Values of volume per atom, formation energy and density for 12 crystals of space group Pnma follow. They were calculated with SevenNet-0 in SevenNet. The mean atomic mass is not calculated but follows from the formula.

```
crystal,volume per atom (Å³),formation energy (eV/atom),density (g/cm³),mean atomic mass (u)
MgCO3,10.0,-2.059,2.80,16.86
LiZnF3,10.8,-2.521,3.98,25.86
CaF2,12.9,-3.857,3.36,26.02
ZnSiO3,8.6,-2.023,5.49,28.29
ZnGeO3,9.7,-1.492,6.36,37.20
SrNbO3,13.6,-2.795,5.59,45.70
TiSe,17.6,-1.133,5.98,63.42
NiGe,13.6,-0.309,7.99,65.66
AlPd2,14.8,-0.831,8.97,79.94
PdGe,16.6,-0.464,8.93,89.53
PtGe,16.9,-0.494,13.18,133.86
Pt3B,13.7,-0.150,18.03,149.01
```

Pt3B has the highest formation energy (−0.150 eV/atom), CaF2 the lowest formation energy (−3.857 eV/atom). On the whole, the density is higher where the formation energy is higher. MgCO3 is an exception: its formation energy is higher than that of SrNbO3 (−2.059 eV/atom against −2.795 eV/atom), yet its density is lower (2.80 g/cm³ against 5.59 g/cm³). NiGe and AlPd2 also depart from the tendency: the formation energy of NiGe is higher (−0.309 eV/atom against −0.831 eV/atom), but its density is lower (7.99 g/cm³ against 8.97 g/cm³). With only one element changing down its group, the formation energy decreases throughout: NiGe −0.309 eV/atom, PdGe −0.464 eV/atom, PtGe −0.494 eV/atom.